**Computed distance to the site's neighbours, change in volume per atom and maximum gap near the Fermi level of arsenic-doped crystals**

For 8 arsenic-doped crystals, the distance to the site's neighbours, change in volume per atom and maximum gap near the Fermi level given here were computed at the PBE level using CP2K.

```
crystal,crystal structure,defect,mean distance to neighbours (Å),change in volume (%),max. gap near the Fermi level (eV)
PbTe,rock salt,"As-doped, cell of 32 atoms",3.09,-1.95,0.6
Pb3SeS2,I4/mmm,"As-doped, cell of 30 atoms",3.01,-0.17,0.3
Si4Ge5Sn,Cm,"As-doped, cell of 30 atoms",2.54,0.66,0.2
Pb6Te5Se,C2/m,"As-doped, cell of 24 atoms",3.06,-2.28,0.4
GeC,zinc blende,"As-doped, cell of 32 atoms",2.34,4.45,1.1
Si8Ge3C5,P-4,"As-doped, cell of 32 atoms",2.41,4.14,0.3
SiGe,Cm,"As-doped, cell of 36 atoms",2.51,-0.04,0.4
Si5Ge,P3m1,"As-doped, cell of 36 atoms",2.44,-0.17,0.5
```

Taken as a whole, the entries with a larger distance to the site's neighbours show a smaller change in volume per atom in most cases. As-doped Si4Ge5Sn and As-doped Si5Ge run counter to this tendency. As-doped Si4Ge5Sn has the larger distance to the site's neighbours of the two, 2.54 Å against 2.44 Å, but a larger change in volume per atom, 0.66 % against -0.17 %. For As-doped Si8Ge3C5 the distance to the site's neighbours is 2.41 Å and the change in volume per atom 4.14 %. For As-doped Si5Ge the values are 2.44 Å and -0.17 %, so only the change in volume per atom differs appreciably.